Net spin moment per atom and elastic constant C11 for a set of crystals that contain nickel

Calculated net spin moment per atom and elastic constant C11 are given for 9 crystals that contain nickel. The calculations used PBEsol and were run in VASP 6.6.1.

```
crystal,net moment per atom (μB),C11 (GPa)
RbNiCl3 (P6_3/mmc),0.400,35
Rb2NiO2 (I4/mmm),0.400,39
In2CoNi (P4/mmm),0.178,180
GdNiBi (half-Heusler),2.333,183
VNi2Sn (Heusler),0.151,185
Sr3NiO4 (Pm-3m),0.249,189
Mn2FeNi (P4/mmm),1.851,251
Ni3Pd (Cu3Au type),0.592,298
NiAs2O6 (P-31m),0.222,380
```

In these data the elastic constant C11 is not a useful indicator of the net spin moment per atom. Of the crystals listed, NiAs2O6 has the highest elastic constant C11, at 380 GPa, and RbNiCl3 the lowest, at 35 GPa.